### Single layers that contain sulfur, calculated electron affinity and ionisation energy

For 12 single layers that contain sulfur, CP2K 2026.2 calculations at the PBE level give the electron affinity and ionisation energy shown below.

```
crystal     electron affinity (eV)  ionisation energy (eV)
Sn3S2O4                       5.41                     7.8
ZrPb3S8                       6.75                     6.8
Sc4SeS5                       5.31                     6.6
GaIn2S3                       4.52                     6.4
Ti3Se5S                       5.63                     6.2
Ga4SeS5                       3.77                     5.9
Pt2Se3S                       4.42                     5.9
Hf3TeSe2S3                    5.06                     5.8
Hf2TiSe3S3                    5.27                     5.6
TiW2Se5S                      5.07                     5.5
P2Te2S                        3.96                     4.7
PbSnS2                        3.17                     4.4
```

The ionisation energy is highest for Sn3S2O4, at 7.8 eV, and lowest for PbSnS2, at 4.4 eV. By and large, the crystals with the higher ionisation energy are also those with the larger electron affinity. Compare Ga4SeS5 with TiW2Se5S. With 5.9 eV, Ga4SeS5 has the higher ionisation energy (against 5.5 eV), yet its electron affinity of 3.77 eV is smaller than the 5.07 eV of TiW2Se5S. GaIn2S3 and Hf2TiSe3S3 are another exception. GaIn2S3 has the higher ionisation energy (6.4 eV against 5.6 eV), yet its electron affinity is smaller than that of Hf2TiSe3S3 (4.52 eV against 5.27 eV).